Here we look at 11 single layers. Their minimum direct gap, ionisation energy and electron affinity, as listed below, are results of calculations with PBE, performed in VASP 6.6.1. The geometry of each crystal was fixed in advance by a relaxation with PBEsol.

```
crystal    minimum direct gap (eV)  ionisation energy (eV)  electron affinity (eV)
SrSbSe2Cl                      0.4                    5.36                     5.0
W3Se2S4                        1.9                    5.42                     3.6
ZnSeO4                         2.1                    7.94                     6.2
In2Cd2O5                       1.0                    7.70                     6.7
PtSnSe4                        1.3                    5.42                     4.6
TiSeS                          0.8                    6.16                     5.7
NbSeSBr2                       1.5                    5.20                     3.7
Sn3Se2S4                       1.0                    6.14                     5.1
NbAgCl6                        1.5                    6.60                     5.3
SnBr2                          2.7                    6.34                     4.2
SiP                            1.9                    5.76                     3.9
```

Among these crystals, the electron affinity is largest for In2Cd2O5 and smallest for W3Se2S4, with values of 6.7 eV and 3.6 eV respectively. There is a general tendency for the ionisation energy to be higher where the electron affinity is larger. The tendency does not hold for every pair. Compare SrSbSe2Cl and SiP: SrSbSe2Cl has the larger electron affinity (5.0 eV against 3.9 eV), while its ionisation energy is lower (5.36 eV against 5.76 eV).